**Crystals of four elements and their elastic constant C33 and elastic constant C12**

The table holds calculated elastic constant C33 and elastic constant C12. It covers 11 crystals of four elements. The calculations used PBEsol in VASP 6.6.1. The mean atomic mass is not a calculated result. It follows from the formula.

| crystal | C33 (GPa) | C12 (GPa) | mean atomic mass (u) |
|---|---|---|---|
| Zr2NbCN2 (I4mm) | 597 | 237 | 53 |
| LuYSc2O6 (R3) | 212 | 150 | 45 |
| Al3GaAg4O8 (R-3m) | 482 | 89 | 44 |
| Ba3Hf2PbO9 (P4/mmm) | 299 | 80 | 75 |
| YTaSi2O8 (I-4m2) | 485 | 61 | 38 |
| InB2SbP2 (P3m1) | 230 | 58 | 53 |
| SnPb3Te3Se (P4/mmm) | 127 | 53 | 150 |
| InCdPS (R3m) | 110 | 46 | 73 |
| Zn5CdTe5S (P3m1) | 101 | 37 | 92 |
| Mg2HgTe2S (P3m1) | 68 | 32 | 89 |
| Al2Ga2Sb3P (P-4m2) | 91 | 23 | 74 |

There is a positive tendency. Where the elastic constant C12 is higher, the elastic constant C33 is mostly higher too. Not every pair fits. For LuYSc2O6 the elastic constant C12 is 150 GPa and the elastic constant C33 is 212 GPa. For YTaSi2O8 they are 61 GPa and 485 GPa. The elastic constant C33 of LuYSc2O6 is lower, although its elastic constant C12 is higher. Crystals that contain sulfur: 3 entries, mean elastic constant C12 38 GPa. All others: mean elastic constant C12 94 GPa.